**Ionisation energy, electron affinity, surface energy and band gap in films that contain sulfur**

The following table contains the ionisation energy, electron affinity, surface energy and band gap of 9 films that contain sulfur. None of the values are measured. They were obtained from calculations with PBEsol in the unnamed code.

| crystal | crystal structure | film | ionisation energy (eV) | electron affinity (eV) | surface energy (J/m²) | band gap (eV) |
|---|---|---|---|---|---|---|
| In2S3(10-10) | R-3c | 5.7 Å | 6.47 | 4.6 | 0.4 | 1.90 |
| InAgS2(010) | Pna2_1 | 12.3 Å | 5.77 | 4.8 | 0.4 | 1.00 |
| TiCdCu2S4(100) | I-42m | 13.6 Å | 6.24 | 5.7 | 0.8 | 0.57 |
| ZrS2(001) | P2_1/c | 9.3 Å | 5.37 | 4.4 | 0.9 | 1.02 |
| Sc2TeS2(010) | Immm | 5.1 Å | 5.58 | 4.0 | 0.4 | 1.61 |
| Zn4CdS5(11-20) | R3m | 5.8 Å | 5.98 | 3.7 | 0.5 | 2.23 |
| Zn4Se3S(11-20) | R3m | 5.9 Å | 5.74 | 3.7 | 0.5 | 2.02 |
| PdSeS(010) | Pca2_1 | 5.7 Å | 5.30 | 4.5 | 0.4 | 0.84 |
| SiS2(110) | I-42d | 9.7 Å | 6.71 | 4.3 | 0.7 | 2.39 |

In general, the band gap is smaller where the electron affinity is larger, with some exceptions. A case that does not fit is that of In2S3(10-10) and ZrS2(001). The electron affinity is 4.6 eV for In2S3(10-10) and 4.4 eV for ZrS2(001), and the band gap is 1.90 eV and 1.02 eV, so the crystal with the larger electron affinity here has the larger band gap.